The table lists the density of states near the Fermi level and distance to the site's neighbours of 19 boron-doped crystals that contain carbon, calculated with r2SCAN in the unnamed code.

| crystal | crystal structure | defect | DOS within 0.4 eV of the Fermi level (states/eV per atom) | mean distance to neighbours (Å) |
|---|---|---|---|---|
| ZrHf2C2 | R-3m | B-doped, cell of 35 atoms | 0.461 | 2.358 |
| Zr2SnC | P6_3/mmc | B-doped, cell of 32 atoms | 0.335 | 2.352 |
| Zr8C3N5 | Cm | B-doped, cell of 48 atoms | 0.270 | 2.339 |
| Zr2Hf2CN3 | R3m | B-doped, cell of 32 atoms | 0.266 | 2.321 |
| Zr4CN3 | Pmmm | B-doped, cell of 32 atoms | 0.292 | 2.318 |
| Hf5C2N3 | R-3m | B-doped, cell of 30 atoms | 0.218 | 2.310 |
| TaNbCN | Pmm2 | B-doped, cell of 32 atoms | 0.539 | 2.267 |
| Nb5C2N3 | P-6m2 | B-doped, cell of 40 atoms | 0.442 | 2.267 |
| Zr2Ta5C7 | R-3m | B-doped, cell of 42 atoms | 0.270 | 2.253 |
| TaNbC2 | R-3m | B-doped, cell of 28 atoms | 0.315 | 2.248 |
| Nb6AlSiC4 | P-6m2 | B-doped, cell of 48 atoms | 0.354 | 2.247 |
| TaC | rock salt | B-doped, cell of 32 atoms | 0.305 | 2.234 |
| Mo6C5 | C2/m | B-doped, cell of 33 atoms | 0.550 | 2.200 |
| TiWC2 | R-3m | B-doped, cell of 52 atoms | 0.316 | 2.190 |
| SiGe6C | P3m1 | B-doped, cell of 32 atoms | 0.091 | 2.104 |
| Si4Ge3C | Cm | B-doped, cell of 32 atoms | 0.093 | 2.091 |
| Si3Ge2C | Cm | B-doped, cell of 36 atoms | 0.089 | 2.078 |
| V2AlC | P6_3/mmc | B-doped, cell of 32 atoms | 0.522 | 2.046 |
| YC2 | I4/mmm | B-doped, cell of 24 atoms | 0.246 | 1.397 |

The density of states near the Fermi level and the distance to the site's neighbours do not appear to be related in any clear way here. For B-doped Mo6C5, a density of states near the Fermi level of 0.550 states/eV per atom is obtained, the highest in the table. The lowest, 0.089 states/eV per atom, is obtained for B-doped Si3Ge2C.